I used SIESTA with PW91 to calculate the Fermi velocity and maximum atomic spin moment of 9 crystals with the Heusler structure, and the table lists the results. Before these calculations, I relaxed the crystal structures with PBE. I obtained the mean atomic mass from the formula, not from the calculations.

```
crystal	mean atomic mass (u)	mean Fermi velocity (×10⁵ m/s)	max. spin moment of an atom (μB)
GaFe2Co	60.09	2.942	2.308
MnInNi2	71.79	4.731	3.588
FePt2Ir	159.56	2.923	3.169
GaCoW2	124.08	3.435	1.132
MnPd2Sb	97.38	6.005	4.078
MnCo2Sb	73.64	5.861	3.455
TiMnCo2	55.17	3.133	3.241
MnAlAu2	118.97	8.172	4.023
MnNi2Sb	73.52	4.223	3.638
```

Crystals with a higher Fermi velocity mostly have a larger maximum atomic spin moment as well. GaCoW2 does not fit this tendency: its Fermi velocity is higher than that of FePt2Ir (3.435 ×10⁵ m/s against 2.923 ×10⁵ m/s), yet its maximum atomic spin moment is smaller (1.132 μB against 3.169 μB).